### Table of lattice parameter a and band gap for crystals of space group P312

The table below lists the lattice parameter a and band gap of 12 crystals of space group P312, as calculated with r2SCAN in the unnamed plane-wave code.

```
crystal    a (Å)  band gap (eV)
CuAuSn2    7.358          0.000
SrReTeO6   5.412          0.000
VMoN2      4.853          0.000
ZrHfMo4N6  5.059          0.000
Ta6C2N     5.361          0.000
Ta6CN2     5.324          0.000
Ag5SnPbO6  5.853          0.000
KNaMnCl6   6.712          1.687
KLiMnCl6   6.300          1.699
CaBiAsO6   5.204          2.202
SrBiSbO6   5.434          2.285
GaBiTeO6   5.163          2.838
```

The smallest lattice parameter a was calculated for VMoN2, 4.853 Å, whereas CuAuSn2 reaches the largest lattice parameter a in the set, 7.358 Å. No tendency linking the band gap to the lattice parameter a could be identified from these data. Separating the 4 crystals that contain nitrogen from the others gives mean lattice parameters a of 5.149 Å and 5.929 Å, respectively.